Using MACE 0.3.16 with MACE-MPA-0, we obtained the formation energies of 10 crystals of 5 elements, listed in the table below. The mean atomic mass column is computed from the chemical formula alone.

```
crystal,structure,formation energy (eV/atom),mean atomic mass (u)
ZrHfSiGeO8,Pm,-2.8529,42
AlGa2InBi2As2,Pm,-0.1231,106
InFeCo4NiSb,R3m,0.0795,73
K3Nb2Ag6PS12,I222,-0.6267,57
Pd2PtIrSi2Ge2,Pm,-0.5245,100
LiTaNbAgO6,R3,-2.3874,48
Hf2TiSnPb4O12,Imm2,-2.3601,77
ZrTiSnPbO6,R3m,-2.5038,56
ZrSiGeSnO8,P1,-2.3510,37
BaSrTiSnO6,P4/nmm,-2.8014,49
```

No crystal in the table exceeds the formation energy of InFeCo4NiSb, and none falls below that of ZrHfSiGeO8. The formation energy and the mean atomic mass tend to move together. Where the formation energy is higher, the mean atomic mass is mostly higher too. ZrSiGeSnO8 and ZrTiSnPbO6 go against this tendency. ZrSiGeSnO8 has the higher formation energy (-2.3510 eV/atom against -2.5038 eV/atom), yet its mean atomic mass, 37 u, is lower than that of ZrTiSnPbO6, 56 u. With formation energies of -2.3874 eV/atom and -2.3601 eV/atom, LiTaNbAgO6 and Hf2TiSnPb4O12 are close in formation energy. Their mean atomic masses differ clearly, at 48 u and 77 u. A calculation of this kind does not establish that a crystal can be made. Several of the crystals listed exist only on paper.